The table lists 10 crystals that contain fluorine with their density and mean nearest-neighbour distance, calculated with MACE-MPA-0 in MACE. Unlike the other columns, the mean atomic mass is fixed by the formula.

| crystal | structure | density (g/cm³) | mean atomic mass (u) | mean nearest-neighbour distance (Å) |
|---|---|---|---|---|
| Ag2F | CdI2 type | 8.449 | 78.2 | 2.4967 |
| CdF2 | Pnma | 6.524 | 50.1 | 2.3224 |
| LiAgF2 | R-3m | 5.008 | 38.2 | 2.0652 |
| K2TlRuF6 | Fm-3m | 4.236 | 49.8 | 2.3300 |
| SrF2 | fluorite | 4.098 | 41.9 | 2.5473 |
| Sc3C2F | P-3m1 | 3.823 | 29.6 | 2.2699 |
| MnAgF4 | P-43m | 3.599 | 39.8 | 1.9611 |
| CrAlF5 | Immm | 3.320 | 24.9 | 1.8429 |
| NaMnF4 | P2_1/c | 3.089 | 25.7 | 1.9548 |
| K3InF6 | Fm-3m | 2.927 | 34.6 | 2.3761 |

A tendency is seen for the mean atomic mass to be higher in crystals whose mean nearest-neighbour distance is larger. Against the tendency, the mean atomic mass of SrF2 is lower than that of CdF2 (41.9 u against 50.1 u), although SrF2 has the larger mean nearest-neighbour distance (2.5473 Å against 2.3224 Å). Sc3C2F and MnAgF4 likewise depart from the tendency. The mean nearest-neighbour distance of Sc3C2F is larger (2.2699 Å against 1.9611 Å), but its mean atomic mass, at 29.6 u, is lower than the 39.8 u of MnAgF4. The largest mean nearest-neighbour distance in the table is found for SrF2 (2.5473 Å), the smallest for CrAlF5 (1.8429 Å).